## Crystals that contain oxygen: maximum atomic spin moments

This table holds calculated maximum atomic spin moments for 9 crystals that contain oxygen. The method is r2SCAN, and the program is VASP. Structural relaxation used a different method, PBE+U. Unlike the other columns, mean atomic mass is taken from the formula rather than calculated.

```
crystal      structure  mean atomic mass (u)  max. spin moment of an atom (μB)
Li6NiB4O10         P-1                  14.5                               1.7
Mg2Zn2CoO5        R-3m                  31.8                               2.7
Mn2ZnCo2O8          C2                  32.4                               3.6
SrV4Mn3O12        C2/m                  32.4                               4.4
NaMnGe3O8          P-1                  32.6                               3.6
MgNi4Cu3O8        R-3m                  36.1                               1.7
MgZn7Co2O10       P3m1                  38.0                               2.6
Na4MnAuO5         Cmcm                  38.5                               3.6
CrCo3Ag3O8        R-3m                  45.4                               2.4
```

Sorting by maximum atomic spin moment leaves the mean atomic mass without a clear pattern. For the 4 crystals that contain manganese, the mean maximum atomic spin moment comes to 3.8 μB. The remaining crystals give 2.2 μB.